### Computed maximum zone-centre phonon frequency without LO shift, formation energy and band gap for crystals that contain magnesium

The table below holds the maximum zone-centre phonon frequency without LO shift, formation energy and band gap of 6 crystals that contain magnesium. All values were calculated with PBE in the unnamed plane-wave code.

| crystal | structure | max. phonon at Γ, no LO shift (cm⁻¹) | formation energy (eV/atom) | band gap (eV) |
|---|---|---|---|---|
| Mg3ZnO4 | Cmmm | 542.0 | -2.334 | 3.181 |
| Mg5Te2S3 | R3m | 380.5 | -1.149 | 1.358 |
| MgPbS2 | I4/mcm | 340.1 | -0.829 | 0.167 |
| MgZn3Se4 | R-3m | 269.2 | -0.597 | 0.000 |
| MgHfSi | P6_3/mmc | 387.8 | -0.159 | 0.000 |
| Mg6Zn2GaN | P4/mmm | 631.2 | 0.075 | 0.000 |

Where the band gap is larger, the formation energy is mostly lower.